## Calculated volume per atom, net spin moment per atom and density of states near the Fermi level of crystals that contain praseodymium

We report the volume per atom, net spin moment per atom and density of states near the Fermi level of 16 crystals that contain praseodymium. Every value results from a calculation with PBEsol in VASP 6.6.1.

| crystal | structure | volume per atom (Å³) | net moment per atom (μB) | DOS within 0.2 eV of the Fermi level (states/eV per atom) |
|---|---|---|---|---|
| PrB6 | Pm-3m | 9.848 | 0.321 | 1.318 |
| PrInPt4 | F-43m | 18.087 | 0.326 | 1.718 |
| PrAl3Cu | I4mm | 18.535 | 0.424 | 1.772 |
| PrAl2Au2 | P4/nmm | 19.819 | 0.465 | 3.025 |
| Pr2CuS4 | I4/mmm | 20.139 | 0.540 | 2.355 |
| Pr2ZnO4 | I4/mmm | 13.265 | 0.566 | 1.853 |
| PrScZnAg | P4mm | 20.771 | 0.626 | 2.628 |
| Pr2SeO2 | P-3m1 | 18.383 | 0.800 | 2.582 |
| Pr2SO2 | P-3m1 | 17.451 | 0.800 | 2.509 |
| Pr2Au2Sn | P4/mbm | 24.318 | 0.904 | 3.122 |
| Pr2Ge2Sn | P4/mbm | 23.679 | 0.910 | 3.119 |
| PrFeS3 | cubic perovskite | 17.979 | 0.930 | 2.624 |
| PrAs | rock salt | 25.898 | 0.987 | 3.694 |
| PrO | rock salt | 14.836 | 1.111 | 3.351 |
| Pr3InN | Pm-3m | 22.832 | 1.365 | 4.907 |
| Pr3InO | Pm-3m | 22.556 | 1.429 | 5.093 |

A larger net spin moment per atom mostly goes with a higher density of states near the Fermi level in this set. Pr2SO2 and PrAl2Au2 illustrate a departure: the net spin moment per atom is 0.800 μB for Pr2SO2 and 0.465 μB for PrAl2Au2, but the density of states near the Fermi level of Pr2SO2 (2.509 states/eV per atom) is lower than that of PrAl2Au2 (3.025 states/eV per atom).